Results for crystals that contain scandium: mean nearest-neighbour distance and density

Here we have 10 crystals that contain scandium. Their mean nearest-neighbour distance and density were computed with PBEsol, using the unnamed plane-wave code. The mean atomic mass column is not a result of the calculations but follows from the formula.

```
crystal              mean nearest-neighbour distance (Å)  density (g/cm³)  mean atomic mass (u)
ScBN2 (Cm)                                         1.705              3.7                  20.9
Sc2Al2SiO8 (C2/m)                                  1.851              3.8                  23.1
ScGa3O6 (Cm)                                       1.921              5.5                  35.0
LuScGa2O6 (Cm)                                     1.952              6.4                  45.5
KScCuO3 (Imm2)                                     1.988              4.5                  32.6
Sc4Al3N7 (C2/m)                                    2.061              4.3                  25.6
LaSc2BiO6 (R32)                                    2.127              6.8                  53.4
LaSc3InN5 (Imm2)                                   2.230              5.9                  45.9
ScAlIn4As4N2 (P3m1)                                2.310              5.3                  71.6
Sc2In2As3N (I4/mmm)                                2.463              6.0                  69.8
```

On the whole, the density follows the mean atomic mass: a crystal with a higher mean atomic mass usually has a higher density. The tendency does not hold for ScAlIn4As4N2 and LuScGa2O6. The mean atomic mass is 71.6 u for ScAlIn4As4N2 and 45.5 u for LuScGa2O6, while the density is 5.3 g/cm³ and 6.4 g/cm³ respectively, so the density of ScAlIn4As4N2 is lower.

ScAlIn4As4N2 is less dense than LuScGa2O6 even though its atoms are heavier. The reason is that they take up more room, 22.408 Å³ per atom against 11.732 Å³. The density runs from 3.7 g/cm³ for ScBN2 up to 6.8 g/cm³ for LaSc2BiO6.